For 7 crystals that contain tellurium, the mean nearest-neighbour distance and band gap were computed with r2SCAN. The program used was VASP. The table summarises the results.

```
crystal      structure  mean nearest-neighbour distance (Å)  band gap (eV)
MgHgTe2         P4/mmm                                 3.01          0.000
Mg3Hg2Te5        I-4m2                                 2.81          1.041
Zn4Hg5Te6S3         P1                                 2.56          0.000
Ga2Te2Se            Cc                                 2.48          1.593
Zn4TeSe2S         Pmm2                                 2.42          1.498
WTeO6           P4/mmm                                 1.89          1.184
TeH2O3              P1                                 1.25          3.998
```

Of the crystals in the table, 3 contain mercury. Their mean band gap is 0.347 eV, whereas the remaining crystals have a mean of 2.068 eV. When we compare mean nearest-neighbour distance and band gap, we find that they tend to move in opposite directions: a larger mean nearest-neighbour distance mostly goes with a smaller band gap. The trend does not hold for Ga2Te2Se and WTeO6. Although the mean nearest-neighbour distance of Ga2Te2Se is larger (2.48 Å compared with 1.89 Å), its band gap of 1.593 eV is larger than the 1.184 eV of WTeO6.